**Poisson's ratio, Debye temperature and elastic constant C44 computed for crystals that contain nickel**

VASP 6.6.1 was used to calculate the Poisson's ratio, Debye temperature and elastic constant C44 of 14 crystals that contain nickel with PBEsol, and the results were entered in the table.

```
crystal                Poisson's ratio  elastic Debye temperature (K)  C44 (GPa)
YFeNiSi2 (I-4m2)                 0.241                            546     112.86
CoNiRu (P3m1)                    0.290                            507     112.48
TiNiGe (half-Heusler)            0.263                            494      99.96
Mn2CoNi (P4/mmm)                 0.294                            482     114.94
Al2Ni (P-3m1)                    0.308                            475      59.42
MgNi3C (Pm-3m)                   0.350                            475      40.93
Sc2Ni3S2 (R-3m)                  0.299                            416      66.28
NiMo3 (Cu3Au type)               0.352                            403     147.94
NiTe2 (Pa-3)                     0.310                            268      37.71
LuNiBi (half-Heusler)            0.250                            265      50.62
LuZnInNi (F-43m)                 0.326                            260      59.59
ZnNiAu2 (P4/mmm)                 0.363                            257      81.43
NiPtGe (P4/nmm)                  0.409                            247      21.86
InNiBi (half-Heusler)            0.346                            206      22.00
```

- The table showed a tendency for crystals of higher Debye temperature to have a lower Poisson's ratio.
- The tendency did not hold for Al2Ni and LuNiBi. With a higher Debye temperature (475 K against 265 K), Al2Ni nevertheless had the higher Poisson's ratio of the two (0.308 against 0.250).
- For LuNiBi the Debye temperature came to 265 K and for LuZnInNi to 260 K, almost the same, yet the Poisson's ratio was 0.250 for LuNiBi and 0.326 for LuZnInNi.